# Calculated band gap, effective hole mass and effective electron mass of crystals of three elements

Using PBE+D3(BJ) in GPAW, band gap, effective hole mass and effective electron mass were calculated for 6 crystals of three elements, and the table gives the results. All structures come from an earlier relaxation with PBE, a different method.

```
crystal   structure  band gap (eV)  hole mass (mₑ)  electron mass (mₑ)
AgIO3          P6_3          2.168            2.88                1.21
AlGa3O6          R3          3.020            1.53                0.26
AlGaS3          R-3          1.376            0.65                0.13
Al2SbAs      Pca2_1          1.247            0.23                0.17
Zn4Te3Se       P3m1          0.600            0.21                0.09
AlIn5P6        P3m1          0.766            0.18                0.07
```

In most cases, the effective hole mass is larger where the band gap is larger. AlGa3O6 runs against this: its band gap is larger than that of AgIO3 (3.020 eV against 2.168 eV), yet its effective hole mass, 1.53 mₑ, is smaller than the 2.88 mₑ of AgIO3. Of the crystals in the table, AlGa3O6 has the largest band gap, 3.020 eV, and Zn4Te3Se the smallest band gap, 0.600 eV.